## Computed ionisation energy and minimum direct gap of single layers

Calculated ionisation energy and minimum direct gap of 9 single layers are collected in the table. All values were obtained with PBEsol+D3(BJ) in GPAW. Structural relaxation had been carried out with r2SCAN+D3(BJ) before the present calculations.

```
crystal	ionisation energy (eV)	minimum direct gap (eV)
As2Se3	4.9	0.9
AuBr	5.3	2.0
Bi2Te3	5.4	1.2
MgZnI4	6.3	2.6
Ge3Sb2O9	6.4	4.2
SbAsO4	6.5	3.8
SnS2	6.8	1.8
CdCl2	8.0	4.1
AsPO4	8.3	4.4
```

Values of the minimum direct gap lie between 0.9 eV, for As2Se3, and 4.4 eV, for AsPO4. A higher ionisation energy is, in most cases, accompanied by a larger minimum direct gap. SnS2 departs from this trend. Its ionisation energy is higher than that of MgZnI4 (6.8 eV against 6.3 eV), yet its minimum direct gap is smaller (1.8 eV against 2.6 eV). For the 3 crystals that contain oxygen, the mean minimum direct gap is 4.1 eV. The remaining crystals average 2.1 eV.